Mean nearest-neighbour distance and density in a set of crystals of three elements

Calculations with PBE, run in VASP 6.6.1, provide the mean nearest-neighbour distance and density of the 14 crystals of three elements listed below. The mean atomic mass given in the table is derived from the composition rather than from the calculations.

| crystal | structure | mean nearest-neighbour distance (Å) | density (g/cm³) | mean atomic mass (u) |
|---|---|---|---|---|
| Na3AsSe3 | P2_13 | 2.691 | 3.5 | 54 |
| Na3CoO3 | I-43m | 2.034 | 2.6 | 25 |
| CdZnS2 | Ima2 | 2.412 | 4.4 | 60 |
| HfNb3N4 | Pmm2 | 2.215 | 9.7 | 64 |
| Ir3Sn2S2 | R-3m | 2.476 | 11.2 | 125 |
| Ag3Au3Sn2 | Amm2 | 2.927 | 12.2 | 144 |
| LiMo6S8 | R-3 | 2.426 | 5.1 | 56 |
| Cs2PtBr6 | Fm-3m | 2.821 | 4.6 | 104 |
| MgMn6Sn6 | P6/mmm | 2.753 | 7.7 | 82 |
| InAu2Sb | P-6m2 | 2.854 | 11.1 | 158 |
| ZnCoTe2 | P3m1 | 2.575 | 5.8 | 95 |
| Al3InN4 | P-6m2 | 1.998 | 4.5 | 31 |
| Si2Ge2Sn | R3m | 2.480 | 4.3 | 64 |
| ZrHfSe4 | P4/mmm | 2.842 | 6.8 | 98 |

Of all the entries, Ag3Au3Sn2 shows the largest mean nearest-neighbour distance (2.927 Å) and Al3InN4 the smallest (1.998 Å). A higher mean atomic mass is usually accompanied by a larger mean nearest-neighbour distance in this table. Not every crystal fits. Ir3Sn2S2 has a higher mean atomic mass than MgMn6Sn6 (125 u against 82 u), but a smaller mean nearest-neighbour distance (2.476 Å against 2.753 Å). With PBE, volumes typically come out slightly larger than measured, which makes the densities slightly too low.